Table of mean nearest-neighbour distance, formation energy and density for crystals that contain rhodium

For 10 crystals that contain rhodium, we calculated the mean nearest-neighbour distance, formation energy and density with PET-OMat-S in UPET 0.3.1, and the results are gathered in the table below. Unlike the other columns, the mean atomic mass needs no calculation of the crystal. The formula fixes it.

```
crystal            mean nearest-neighbour distance (Å)  formation energy (eV/atom)  mean atomic mass (u)  density (g/cm³)
LaRh2B2C (I4/mmm)                                1.953                      -0.619                 63.06             8.02
Co2NiRh (Pmm2)                                   2.517                       0.024                 69.87             9.83
Al3CuPtRh (P4mm)                                 2.612                      -0.745                 73.75             8.82
CuRh2 (I4/mcm)                                   2.426                       0.290                 89.79            10.82
LaRh2As2 (P4/nmm)                                2.648                      -0.968                 98.91             8.71
RhRu5 (P-6m2)                                    2.646                      -0.002                101.38            12.19
CdRh2Sn (Heusler)                                2.799                      -0.329                109.23            10.75
RhSn (NiAs type)                                 2.706                      -0.451                110.81             9.38
NiRhBiAs (P3m1)                                  2.569                      -0.130                111.38            10.19
NiPtRh2Pb8 (P422)                                2.927                      -0.041                176.43            12.65
```

There is a general tendency for the formation energy to be higher in crystals whose density is higher. Not every pair follows this. Although CdRh2Sn has a higher density than Co2NiRh (10.75 g/cm³ against 9.83 g/cm³), its formation energy is lower (-0.329 eV/atom against 0.024 eV/atom). We see the same kind of departure when comparing NiPtRh2Pb8 with CuRh2. Here NiPtRh2Pb8 has the higher density, 12.65 g/cm³ as opposed to 10.82 g/cm³, and yet its formation energy (-0.041 eV/atom) is lower than that of CuRh2 (0.290 eV/atom). If we separate out the 3 crystals that contain nickel, their formation energy averages -0.049 eV/atom. For the rest, the average is -0.403 eV/atom.